I calculated the band gaps of 9 crystals of space group P6_3mc that contain oxygen with r2SCAN, using VASP, and put the results in the table below. The crystal structures come from a prior PBEsol relaxation. The mean atomic mass in the table is taken from the formula and is not a calculation result.

```
crystal  mean atomic mass (u)  band gap (eV)
SrReO3                  64.37          0.000
CdCu2O3                 47.92          0.000
MgSn4O5                 57.91          0.438
Zn2CdO3                 48.53          0.510
Mg2CdO3                 34.84          1.547
MgZn4O5                 36.58          1.552
SiGe6O8                 39.46          2.981
SiGeO4                  27.45          4.716
SiCO4                   17.35          6.265
```

- As a rough trend, the entries with a larger band gap have a lower mean atomic mass.
- One case that doesn't fit is SiGe6O8 compared with Mg2CdO3. The band gap of SiGe6O8 is 2.981 eV and that of Mg2CdO3 is 1.547 eV, but the mean atomic mass of SiGe6O8 (39.46 u) is higher than the 34.84 u of Mg2CdO3.
- I get a mean band gap of 4.654 eV for the 3 crystals that contain silicon and 0.674 eV for all others.